I computed minimum direct gaps for 8 crystals of two elements with LDA, using VASP. The results are in the table. The geometries come from an earlier PBEsol relaxation. The mean atomic mass is not a calculated result. It follows from the formula.

| crystal | structure | minimum direct gap (eV) | mean atomic mass (u) |
|---|---|---|---|
| HgSe | P3_121 | 0.66 | 139.78 |
| Nb2O5 | P2/m | 2.42 | 37.97 |
| SiGe3 | R-3m | 0.17 | 61.49 |
| SiO2 | C222_1 | 5.35 | 20.03 |
| SiO2 | P4_32_12 | 5.31 | 20.03 |
| Si2Ge | P-3m1 | 0.88 | 42.93 |
| SiO2 | I4/mmm | 5.28 | 20.03 |
| HgSe | P3_221 | 0.64 | 139.78 |

Of all entries, SiO2 (C222_1) has the largest minimum direct gap (5.35 eV) and SiGe3 the smallest (0.17 eV). A higher mean atomic mass tends to go with a smaller minimum direct gap, though not in every case. One exception: HgSe (P3_121) has a higher mean atomic mass than SiGe3, 139.78 u against 61.49 u, but its minimum direct gap is larger, 0.66 eV against 0.17 eV. Mean minimum direct gap: 4.59 eV for the 4 crystals that contain oxygen, 0.59 eV for the rest.